Calculated formation energy, Young's modulus and elastic constant C13 for crystals of space group I4mm

The table below lists the formation energy, Young's modulus and elastic constant C13 of 10 crystals of space group I4mm, all calculated with PET-OMat-S in UPET 0.3.1.

\begin{tabular}{lrrr}
\hline
crystal & formation energy (eV/atom) & Young's modulus (GPa) & C13 (GPa) \\
\hline
BaAl3Cu & -0.2202 & 78.19 & 43 \\
AlNiAg & -0.2425 & 113.20 & 105 \\
Fe2Co2Pd3 & -0.0196 & 163.96 & 145 \\
TiCoRuSi6 & -0.3381 & 169.26 & 116 \\
TiCoNiSi6 & -0.3744 & 179.38 & 116 \\
Fe2Co2Ni3 & -0.0100 & 197.62 & 125 \\
Fe2Co2Pt3 & -0.1123 & 199.52 & 166 \\
Ti3CrMoN5 & -1.2009 & 278.84 & 150 \\
ScAlGaN3 & -1.0070 & 346.85 & 157 \\
HfTi3CrN5 & -1.5075 & 349.97 & 128 \\
\hline
\end{tabular}

At one end of the range sits HfTi3CrN5, whose Young's modulus is 349.97 GPa, and at the other end sits BaAl3Cu, with 78.19 GPa. The Young's modulus tends to follow the elastic constant C13, being higher for most crystals whose elastic constant C13 is higher. Fe2Co2Pt3 and HfTi3CrN5 run against this tendency. Although the elastic constant C13 of Fe2Co2Pt3 is higher, 166 GPa as against 128 GPa, its Young's modulus (199.52 GPa) is lower than that of HfTi3CrN5 (349.97 GPa). Replacing one element by its heavier group neighbours does not shift the Young's modulus the same way at each step: Fe2Co2Ni3 197.62 GPa, Fe2Co2Pd3 163.96 GPa, Fe2Co2Pt3 199.52 GPa.